We calculate the minimum direct gaps of 9 crystals of space group Pm that contain sulfur with r2SCAN, running GPAW, and collect the results in this table. Before these calculations, we relax all crystal structures with PBEsol. The mean atomic mass does not come from the calculations. It follows directly from the formula.

| crystal | minimum direct gap (eV) | mean atomic mass (u) |
|---|---|---|
| Al4SeS3 | 2.2 | 35 |
| Al2GaInS6 | 1.9 | 43 |
| Mg4Se3S | 3.5 | 46 |
| Zn4SeS3 | 2.5 | 55 |
| Ga4SeS3 | 2.4 | 57 |
| Zn4Se3S | 2.1 | 66 |
| Cd4SeS3 | 1.4 | 78 |
| In4SeS3 | 1.8 | 79 |
| Cd2Hg2Te3S | 0.2 | 130 |

Mg4Se3S has the largest minimum direct gap in the table, at 3.5 eV, and Cd2Hg2Te3S has the smallest, at 0.2 eV. Crystals with a larger minimum direct gap mostly have a lower mean atomic mass. Compare Ga4SeS3 with Al2GaInS6: Ga4SeS3 has a larger minimum direct gap (2.4 eV against 1.9 eV), and still its mean atomic mass is higher (57 u against 43 u). The minimum direct gap follows no steady trend as one element moves down its group: Al4SeS3 2.2 eV, Ga4SeS3 2.4 eV, In4SeS3 1.8 eV.